**Calculated distance to the site's neighbours, density of states near the Fermi level and substitution energy for a set of oxygen-doped crystals**

For 11 oxygen-doped crystals, the distance to the site's neighbours, density of states near the Fermi level and substitution energy listed in the table are results of calculations carried out with the unnamed code at the r2SCAN level.

| crystal | crystal structure | defect | mean distance to neighbours (Å) | DOS within 0.4 eV of the Fermi level (states/eV per atom) | substitution energy (eV) |
|---|---|---|---|---|---|
| Nb4PC2S | P-6m2 | O-doped, +2.4% biaxial strain in the (0001) plane, cell of 32 atoms | 2.427 | 0.41 | −1.04 |
| TaWN2 | Pmm2 | O-doped, cell of 24 atoms | 2.257 | 0.41 | −0.03 |
| Ta3CN2 | Cm | O-doped, cell of 36 atoms | 2.270 | 0.37 | −1.75 |
| Cr2N | P-31m | O-doped, cell of 27 atoms | 1.926 | 1.04 | −0.32 |
| ZrTiN2 | R-3m | O-doped, cell of 32 atoms | 2.287 | 0.36 | −1.62 |
| Nb2CN | Imm2 | O-doped, cell of 32 atoms | 2.278 | 0.45 | −2.19 |
| Zr6CN3 | R3 | O-doped, cell of 40 atoms | 2.325 | 0.49 | −2.08 |
| ZrN | rock salt | O-doped, cell of 32 atoms | 2.389 | 0.31 | −1.47 |
| Ta6C2N | P312 | O-doped, cell of 27 atoms | 2.196 | 0.31 | −1.65 |
| Th3B2C3 | P2/m | O-doped, cell of 32 atoms | 1.390 | 0.29 | −1.72 |
| ZrMoN2 | P-6m2 | O-doped, cell of 36 atoms | 2.334 | 0.47 | −1.07 |

The distance to the site's neighbours spans the range from 1.390 Å for O-doped Th3B2C3 to 2.427 Å for O-doped Nb4PC2S. No consistent connection between the distance to the site's neighbours and the density of states near the Fermi level emerges from these data. Throughout, the defects are taken to be neutral, and their energies are referred to the pure elements with which atoms are exchanged.